# Band gaps of crystals of four elements

VASP 6.6.1 calculations with HSEsol give the band gaps of the 9 crystals of four elements listed here. The calculations use structures previously relaxed with PBE. The column of mean atomic mass follows directly from each formula.

| crystal | band gap (eV) | mean atomic mass (u) |
|---|---|---|
| Ba2SrZr3O9 (Pmm2) | 4.59 | 52.00 |
| La2LuScO6 (P3m1) | 5.12 | 59.37 |
| NbAlPb2O6 (Pmm2) | 2.81 | 63.03 |
| Mg2ZnTe2S (P3m1) | 1.38 | 66.88 |
| ZnCdSeS (Pmm2) | 1.79 | 72.21 |
| CuBiSCl2 (Cmcm) | 1.62 | 75.10 |
| Zn2Hg2SeS3 (P3m1) | 0.60 | 88.39 |
| Al2GaInSb4 (P-4m2) | 1.00 | 90.69 |
| LiCuHgI4 (P222) | 1.75 | 111.24 |

Band gap and mean atomic mass tend to move in opposite directions across the table. The trend does not hold for LiCuHgI4 and Mg2ZnTe2S: with a larger band gap (1.75 eV against 1.38 eV), LiCuHgI4 has a higher mean atomic mass (111.24 u against 66.88 u). The mean band gap is 4.17 eV for the 3 crystals that contain oxygen and 1.36 eV for all others.